### Calculated density of states at the Fermi level, energy above the bulk and mean nearest-neighbour distance for single layers

Below are the density of states at the Fermi level, energy above the bulk and mean nearest-neighbour distance of 8 single layers, all calculated with PBE+D3(BJ) in VASP.

```
crystal,DOS at the Fermi level (states/eV per atom),energy above the bulk (J/m²),mean nearest-neighbour distance (Å)
ZrTiSe4,0.17,0.504,2.59
Ta2PdSe6,0.18,0.534,2.53
LiC12,0.19,0.329,1.50
GaTlTeS,0.25,0.330,2.60
NbFeSe4,0.28,0.507,2.44
CdSiS3,0.32,0.406,2.42
V2BrClO2,0.83,0.277,2.11
YCl,2.04,0.235,2.77
```

In terms of density of states at the Fermi level, the range runs from 0.17 states/eV per atom for ZrTiSe4 up to 2.04 states/eV per atom for YCl. Crystals with a higher energy above the bulk mostly have a lower density of states at the Fermi level, though not in every case. Against this, NbFeSe4 has a higher energy above the bulk than LiC12 (0.507 J/m² against 0.329 J/m²), while its density of states at the Fermi level is higher: 0.28 states/eV per atom against 0.19 states/eV per atom.